Minimum direct gaps of crystals of three elements

For 17 crystals of three elements, minimum direct gaps were calculated with HSE06 in VASP 6.6.1, and the table gives the results. Relaxation of the structures was done earlier, with PBE. The mean atomic mass is not a calculated result but follows from the formula.

| crystal | structure | minimum direct gap (eV) | mean atomic mass (u) |
|---|---|---|---|
| Be4TeO7 | F-43m | 2.905 | 23 |
| SiGeO4 | I-4m2 | 5.706 | 27 |
| NaPS3 | C2/m | 3.235 | 30 |
| ScGaO3 | Pnma | 5.735 | 33 |
| YAlO3 | R-3c | 6.794 | 33 |
| AlSbO4 | P3_121 | 4.487 | 35 |
| Zr2GeO6 | C222 | 6.195 | 39 |
| Zr3GeO8 | Amm2 | 4.117 | 40 |
| LuNbO4 | Cmmm | 3.770 | 55 |
| Sr3Hf2O7 | I4/mmm | 5.469 | 61 |
| Cd2SeS | P3m1 | 1.670 | 84 |
| Cu3I2Br | Imm2 | 2.405 | 87 |
| LiYTe2 | R3m | 2.820 | 88 |
| Rb2Pd3Se4 | Fddd | 2.027 | 90 |
| MgZn2Te3 | P3m1 | 2.099 | 90 |
| Pb5Se3S2 | R-3m | 0.901 | 134 |
| Pb5Te4Se | C2/m | 1.194 | 163 |

The largest minimum direct gap is that of YAlO3, at 6.794 eV, and the smallest is that of Pb5Se3S2, at 0.901 eV. Where the mean atomic mass is higher, the minimum direct gap is mostly smaller. An exception is Zr2GeO6. Its mean atomic mass, 39 u, is higher than that of Be4TeO7, 23 u, but its minimum direct gap, 6.195 eV, is larger than the 2.905 eV of Be4TeO7. The tendency likewise fails for Sr3Hf2O7 against NaPS3: a higher mean atomic mass (61 u against 30 u) goes with a larger minimum direct gap (5.469 eV against 3.235 eV). Averaged over the 9 crystals that contain oxygen, the minimum direct gap is 5.020 eV, against 2.044 eV for the rest.